**Calculated linear thermal expansion coefficient at 300 K, volume per atom and Debye temperature for crystals of space group P6_3/mmc that contain gold**

For 9 crystals of space group P6_3/mmc that contain gold, the linear thermal expansion coefficient at 300 K, volume per atom and Debye temperature were calculated at the PBEsol level in VASP 6.6.1. The results are tabulated below.

```
crystal,linear thermal expansion at 300 K (×10⁻⁶/K),volume per atom (Å³),elastic Debye temperature (K)
KAuTe,27,30.72,170
RbAuTe,24,32.92,151
Au,15,17.00,155
SrAuSb,15,27.33,213
BaAuAs,15,26.51,220
BaAuSb,14,29.99,198
GaAuO2,8,11.98,348
InAuO2,6,14.66,258
ScAuO2,5,13.60,321
```

- Crystals with a larger volume per atom generally had a lower Debye temperature.
- Against the tendency, SrAuSb shows a larger volume per atom than Au (27.33 Å³ vs. 17.00 Å³), while its Debye temperature is higher (213 K vs. 155 K).
- RbAuTe came out with the largest volume per atom, 32.92 Å³. At the other end, GaAuO2 gave 11.98 Å³.